Calculated density and volume per atom of crystals of space group P2/m

Values of density and volume per atom for 12 crystals of space group P2/m are given below. They were calculated with the unnamed plane-wave code at the PBEsol level. The atomic mass column is taken from the formula. It was not calculated.

```
crystal    density (g/cm³)  mean atomic mass (u)  volume per atom (Å³)
Ta2Pd5Ir5           17.536                154.59                 14.64
HfNbMo2             11.335                115.82                 16.97
InAg                 9.318                111.34                 19.84
TiCoTe4              7.120                102.87                 23.99
ZrNbMo2              9.154                 94.01                 17.05
In4Cu7Au            10.174                 91.76                 14.98
TiNbMo2              8.710                 83.17                 15.86
TaNb2N3             10.776                 68.13                 10.50
W18O49               7.710                 61.09                 13.16
TiW3O8               9.298                 60.61                 10.82
LuYF6                5.569                 47.23                 14.08
TiNb3O8              5.553                 37.88                 11.33
```

For TiCoTe4 the volume per atom is 23.99 Å³, the largest value here. For TaNb2N3 it is 10.50 Å³, the smallest value. The volume per atom and the mean atomic mass tend to increase together in this table.

ZrNbMo2 and Ta2Pd5Ir5 go against this tendency. ZrNbMo2 has the larger volume per atom of the two (17.05 Å³ against 14.64 Å³). Yet its mean atomic mass is lower: 94.01 u against 154.59 u. LuYF6 is another exception. It has the larger volume per atom (14.08 Å³ against 10.50 Å³ for TaNb2N3), but its mean atomic mass is lower: 47.23 u against 68.13 u. Averaged over the 3 crystals that contain oxygen, the volume per atom is 11.77 Å³. Over the remaining crystals it is 16.43 Å³. Down the group, with only one element changed, the volume per atom changes direction along the way: TiNbMo2 15.86 Å³, ZrNbMo2 17.05 Å³, HfNbMo2 16.97 Å³.